### Data set: band gap and ionisation energy of films with (11-20) faces

Here we report the band gap and ionisation energy for 7 films with (11-20) faces, all calculated with PBEsol using SIESTA. All structures use geometries that PBE relaxed beforehand.

```
crystal            crystal structure              film  band gap (eV)  ionisation energy (eV)
MgZrO3(11-20)                    R3c             8.0 Å          3.673                     6.4
BeTe(11-20)                 wurtzite             4.0 Å          2.918                     6.0
Mg4TeSe3(11-20)                  R3m             8.7 Å          2.403                     5.8
Si2Ge(11-20)                    P3m1   5.9 Å, H-capped          1.481                     4.7
Ba2AgAuBi2(11-20)              P-6m2             5.0 Å          0.917                     3.3
SiGe3(11-20)                     R3m  12.0 Å, H-capped          0.832                     4.3
SnGeSiC(11-20)                   R3m             3.8 Å          0.811                     4.8
```

The data show a tendency for the band gap to follow the ionisation energy, so crystals with a higher ionisation energy mostly show a larger band gap. SnGeSiC(11-20) breaks the pattern relative to Ba2AgAuBi2(11-20). Its ionisation energy is higher (4.8 eV against 3.3 eV), while its band gap is smaller (0.811 eV against 0.917 eV). SnGeSiC(11-20) shows the smallest band gap (0.811 eV), while MgZrO3(11-20) shows the largest (3.673 eV).